**Volume per atom, Fermi velocity, density and lattice parameter c of crystals with the hcp structure**

Here are calculated values for 10 crystals with the hcp structure, covering volume per atom, Fermi velocity, density and lattice parameter c, obtained with optB88-vdW using SIESTA.

```
crystal  volume per atom (Å³)  mean Fermi velocity (×10⁵ m/s)  density (g/cm³)  c (Å)
Sc                     23.982                            2.35              3.1  5.111
Pt                     15.917                            3.27             20.4  4.771
Fe                     10.150                            3.67              9.1  3.867
Ir                     14.759                            5.05             21.6  4.476
Ru                     13.948                            6.14             12.0  4.305
Pb                     32.587                            9.81             10.6  6.023
Tl                     31.718                           10.36             10.7  5.550
Mg                     22.598                           10.65              1.8  5.181
Ag                     17.872                           13.82             10.0  4.806
Al                     17.200                           14.73              2.6  4.893
```

Crystals with a larger lattice parameter c tend to have a larger volume per atom as well, though the trend is not strict. The trend breaks for Mg relative to Sc, where a larger lattice parameter c (5.181 Å rather than 5.111 Å) comes with a volume per atom that is smaller, namely 22.598 Å³ rather than 23.982 Å³. Of all the entries, Pb shows the largest volume per atom (32.587 Å³) and Fe the smallest (10.150 Å³).